We begin with a table of 8 crystals that contain gallium and their longitudinal speed of sound, formation energy, elastic constant C13 and elastic constant C33. The values come from calculations with PBEsol, carried out in VASP.

```
crystal      structure  longitudinal speed of sound (km/s)  formation energy (eV/atom)  C13 (GPa)  C33 (GPa)
Ga2PN              R3m                               6.166                       -0.24       60.0     249.92
AlGa2N3           P3m1                               8.076                       -0.92       85.2     406.95
AlGa4N5            I-4                               7.769                       -0.80      149.5     274.32
Y2GaAg          P4/mmm                               4.258                       -0.50       60.8     108.96
Ga2In3As3P2        R3m                               4.606                       -0.23       35.1     126.99
GaInAs2          P-4m2                               4.349                       -0.23       46.8      92.88
MgGaIn2          I-4m2                               3.156                       -0.05       41.3      61.64
Ga3InAs2N2        P3m1                               4.804                       -0.01       57.2     190.19
```

Among the crystals in the table, Ga3InAs2N2 has the highest formation energy (-0.01 eV/atom), and AlGa2N3 has the lowest formation energy (-0.92 eV/atom). If we compare the formation energy with the elastic constant C13, we see a general tendency for a higher formation energy to come with a lower elastic constant C13. Ga3InAs2N2 and Ga2In3As3P2 are one example that goes against this tendency. Ga3InAs2N2 has the higher formation energy (-0.01 eV/atom against -0.23 eV/atom), but its elastic constant C13 is higher: 57.2 GPa against 35.1 GPa. On average, the formation energy is -0.13 eV/atom for the 4 crystals that contain indium and -0.61 eV/atom for the rest.